Using VASP and PBEsol, we calculated the change in volume per atom and distance to the site's neighbours of 9 sulfur-doped crystals, and the table that follows lists them for each crystal.

<table>
<tr><th>crystal</th><th>crystal structure</th><th>defect</th><th>change in volume (%)</th><th>mean distance to neighbours (Å)</th></tr>
<tr><td>GaAl3N4</td><td>Pm-3m</td><td>S-doped, cell of 32 atoms</td><td>6.1</td><td>2.26</td></tr>
<tr><td>Na5H7Se4O18</td><td>P-1</td><td>S-doped, cell of 34 atoms</td><td>5.7</td><td>1.37</td></tr>
<tr><td>Ti2InN3</td><td>P-3m1</td><td>S-doped, cell of 24 atoms</td><td>4.7</td><td>2.42</td></tr>
<tr><td>ScAlN2</td><td>R-3m</td><td>S-doped, cell of 28 atoms</td><td>4.2</td><td>2.36</td></tr>
<tr><td>Sc4InN5</td><td>R-3m</td><td>S-doped, cell of 30 atoms</td><td>3.4</td><td>2.49</td></tr>
<tr><td>Hf2Ta3C5</td><td>R-3m</td><td>S-doped, cell of 30 atoms</td><td>2.4</td><td>2.45</td></tr>
<tr><td>HfC</td><td>I4/mmm</td><td>S-doped, +0.5% biaxial strain in the (001) plane, cell of 32 atoms</td><td>1.1</td><td>2.44</td></tr>
<tr><td>InAs</td><td>wurtzite</td><td>S-doped, −2% biaxial strain in the (0001) plane, cell of 36 atoms</td><td>-0.3</td><td>2.62</td></tr>
<tr><td>Hg3Te2Br2</td><td>I2_13</td><td>S-doped, cell of 28 atoms</td><td>-1.2</td><td>2.44</td></tr>
</table>

As a rule, though not without exceptions, the crystals whose distance to the site's neighbours is larger are those whose change in volume per atom is smaller. Contrary to this tendency, S-doped Sc4InN5 has a larger distance to the site's neighbours than S-doped Hg3Te2Br2 (2.49 Å against 2.44 Å), while its change in volume per atom is larger (3.4 % against -1.2 %). Compare S-doped Hf2Ta3C5 and S-doped Hg3Te2Br2: their distance to the site's neighbours is almost the same (2.45 Å and 2.44 Å), but their change in volume per atom clearly differs, 2.4 % against -1.2 %.